## A look at density of states near the Fermi level and work function across films with (001) faces that contain aluminium

This table lists density of states near the Fermi level and work function for 11 films with (001) faces that contain aluminium, all calculated with PBE in Quantum ESPRESSO 7.5.

<table>
<tr><th>crystal</th><th>crystal structure</th><th>film</th><th>DOS within 0.2 eV of the Fermi level (states/eV per atom)</th><th>work function (eV)</th></tr>
<tr><td>Al2Pd3Pt(001)</td><td>–</td><td>7 Å, Pt at the surface</td><td>0.430</td><td>4.89</td></tr>
<tr><td>AlAs(001)</td><td>rock salt</td><td>10.6 Å</td><td>0.371</td><td>4.74</td></tr>
<tr><td>TiAl3Pt(001)</td><td>–</td><td>10 Å, Pt at the surface</td><td>0.766</td><td>4.73</td></tr>
<tr><td>TiAl4(001)</td><td>Immm</td><td>21.1 Å</td><td>0.774</td><td>4.64</td></tr>
<tr><td>AlCu(001)</td><td>–</td><td>13 Å, Cu at the surface</td><td>0.255</td><td>4.44</td></tr>
<tr><td>Ti3Al2Ga(001)</td><td>P2/m</td><td>13.9 Å</td><td>1.089</td><td>4.37</td></tr>
<tr><td>Al2Cu3(001)</td><td>C2/m</td><td>8.6 Å</td><td>0.341</td><td>4.30</td></tr>
<tr><td>Zn2Al5(001)</td><td>C2/m</td><td>8.3 Å</td><td>0.369</td><td>4.17</td></tr>
<tr><td>Al3Cu2Ag(001)</td><td>–</td><td>13 Å, Ag at the surface</td><td>0.300</td><td>4.05</td></tr>
<tr><td>TiAl3Ga(001)</td><td>–</td><td>10 Å, Ga at the surface</td><td>0.646</td><td>4.05</td></tr>
<tr><td>HfAl2Pd3(001)</td><td>–</td><td>7 Å, Hf at the surface</td><td>0.468</td><td>3.64</td></tr>
</table>

Sorting by density of states near the Fermi level doesn't put work function in any recognisable order here. Of all the crystals listed, Ti3Al2Ga(001) comes out with the highest density of states near the Fermi level, 1.089 states/eV per atom, while AlCu(001) has the lowest, 0.255 states/eV per atom.